We begin with a table of 17 crystals that contain sulfur and their longitudinal speed of sound, elastic constant C44 and Debye temperature. The values come from calculations with PET-OMat-S, carried out in UPET.

```
crystal                longitudinal speed of sound (km/s)  C44 (GPa)  elastic Debye temperature (K)
AlGaS3 (R3c)                                          6.3       27.9                         414.41
Mg3SeS2 (I-4m2)                                       5.5       24.8                         307.58
YS (rock salt)                                        5.2        8.3                         292.54
Zn2AlAgS4 (I-42m)                                     5.1       35.7                         317.00
ZnCuS2 (P3m1)                                         4.9       17.8                         290.95
Zn5Se2S3 (I-4m2)                                      4.8       41.6                         312.29
MgSn3S4 (Pm-3m)                                       4.7       17.5                         293.33
K3SF (Pm-3m)                                          4.5       10.4                         290.96
MnWSeS (P3m1)                                         4.1       48.3                         293.13
LiCu4S4 (P-3m1)                                       4.1        6.6                         251.35
Sn3PbS4 (Pm-3m)                                       4.0       14.2                         241.02
Mn2Cd4Se3S3 (P3m1)                                    3.9       13.3                         203.64
ZnCd3Se3S (R3m)                                       3.8       15.9                         210.40
AgSbS2 (R3m)                                          3.7        4.1                         164.31
Cd5HgSe4S2 (P3m1)                                     3.5       13.9                         183.14
Sn2Pb2TeSe2S (P4/mmm)                                 3.3       11.8                         192.18
HgS (zinc blende)                                     3.1       26.0                         173.14
```

There is a tendency in the table for the longitudinal speed of sound to be higher where the Debye temperature is higher. An exception is Zn5Se2S3. Its Debye temperature (312.29 K) is higher than that of YS (292.54 K), while its longitudinal speed of sound (4.8 km/s) is lower than that of YS (5.2 km/s). On average, the longitudinal speed of sound is 3.7 km/s for the 3 crystals that contain cadmium and 4.5 km/s for the rest.